Calculated substitution energy, distance to the site's neighbours and change in volume per atom of chlorine-doped crystals that contain oxygen

This table holds calculated values of the substitution energy, distance to the site's neighbours and change in volume per atom for 8 chlorine-doped crystals that contain oxygen. All calculations used SevenNet-l3i5 and were run in SevenNet 0.13.0.

\begin{tabular}{lrrrrr}
\hline
crystal & crystal structure & defect & substitution energy (eV) & mean distance to neighbours (Å) & change in volume (\%) \\
\hline
Bi2SO2 & I4/mmm & Cl-doped, cell of 25 atoms & 2.166 & 2.77 & 5.2 \\
Cu2O & Pn-3m & Cl-doped, cell of 24 atoms & 1.436 & 2.18 & 5.1 \\
Mg3ZnO4 & Pmm2 & Cl-doped, cell of 32 atoms & 3.336 & 2.38 & 4.4 \\
Ba2ZrHfO6 & P4/mmm & Cl-doped, cell of 30 atoms & 3.487 & 2.53 & 3.7 \\
ZnCuO2 & P3m1 & Cl-doped, cell of 36 atoms & 0.606 & 2.43 & 3.5 \\
TaNbO5 & Pm & Cl-doped, cell of 28 atoms & 2.966 & 2.43 & 1.3 \\
Ti3O & P-31c & Cl-doped, cell of 48 atoms & 4.327 & 2.32 & 1.2 \\
TiO2 & C2 & Cl-doped, cell of 24 atoms & 2.043 & 2.38 & 0.6 \\
\hline
\end{tabular}

Sorting by the substitution energy does not put the change in volume per atom in any recognisable order here. The defect energies are given for neutral defects, with atoms exchanged with the pure elements.